Surface energy and band gap of films with (010) faces that contain phosphorus

The table below gives the calculated surface energy and band gap of 11 films with (010) faces that contain phosphorus, obtained with PBE in VASP.

```
crystal           crystal structure    film  surface energy (J/m²)  band gap (eV)
Ga3In2P5(010)                    Cm   8.0 Å                    0.6           1.34
MoP2(010)                    Cmc2_1  22.5 Å                    1.3           0.00
ZrHfNiP(010)                 P2_1/m   3.6 Å                    2.1           0.00
In3AsP2(010)                   Imm2  19.2 Å                    0.6           0.56
Ga2In3As2P3(010)                 Cm   4.1 Å                    0.4           1.76
Al5SbAs3P(010)                 Imm2   6.1 Å                    0.7           0.00
AlIn3P4(010)                     Cm  10.3 Å                    0.6           1.17
B5P3N2(010)                    Imm2  22.2 Å                    1.6           0.00
GaInAsP(010)                     Cm   8.3 Å                    0.5           1.17
TaNbP4(010)                      Cm   4.9 Å                    1.9           0.00
TaNbP2(010)                      Cm   5.0 Å                    2.7           0.00
```

In most cases a crystal with a higher surface energy has a smaller band gap. The tendency does not hold for Ga3In2P5(010) against GaInAsP(010): the surface energy is higher for Ga3In2P5(010) (0.6 J/m² against 0.5 J/m²), whereas its band gap is larger (1.34 eV against 1.17 eV). TaNbP2(010) has the highest surface energy in the table (2.7 J/m²), and Ga2In3As2P3(010) the lowest surface energy (0.4 J/m²).